Mean nearest-neighbour distance, electron affinity and minimum direct gap in films with (100) faces

This entry lists 15 films with (100) faces together with their mean nearest-neighbour distance, electron affinity and minimum direct gap, which I obtained from r2SCAN calculations in VASP.

| crystal | crystal structure | film | mean nearest-neighbour distance (Å) | electron affinity (eV) | minimum direct gap (eV) |
|---|---|---|---|---|---|
| SnO2(100) | Pbcn | 7.1 Å | 2.0055 | 6.5 | 1.95 |
| HfSnO4(100) | Cmmm | 6.8 Å | 1.9968 | 5.7 | 2.39 |
| AlGa2P3(100) | C2 | 5.8 Å | 2.3330 | 4.9 | 0.79 |
| TiO2(100) | rutile | 4.6 Å | 1.8217 | 4.7 | 3.64 |
| HfTiO4(100) | Pmma | 3.9 Å | 1.9030 | 4.2 | 3.40 |
| GaInAs2(100) | Pmn2_1 | 16.5 Å | 2.4888 | 4.1 | 1.03 |
| ZrTiO4(100) | Pmma | 5.8 Å | 1.9211 | 4.0 | 3.03 |
| In3As2P(100) | Imm2 | 8.5 Å | 2.5657 | 3.9 | 1.31 |
| InCd2CuS4(100) | I-42m | 8.5 Å | 2.3897 | 3.9 | 1.47 |
| NbVBi2O8(100) | I-4m2 | 3.7 Å | 1.8551 | 3.9 | 3.70 |
| AlIn2Sb3(100) | I-4m2 | 4.6 Å | 2.7172 | 3.7 | 1.33 |
| Al2B3As5(100) | C2 | 12.4 Å | 2.1709 | 3.7 | 1.08 |
| Pb5SeS4(100) | C2/m | 12.3 Å | 2.7773 | 3.7 | 1.26 |
| Sr4MgZnN4(100) | Cmmm | 8.1 Å | 2.1641 | 2.7 | 0.51 |
| LiC(100) | Immm | 10.9 Å | 1.7124 | 2.6 | 3.82 |

There is no clear tendency linking the mean nearest-neighbour distance to the electron affinity among these crystals. The largest electron affinity here belongs to SnO2(100), at 6.5 eV. At the other end is LiC(100), with 2.6 eV.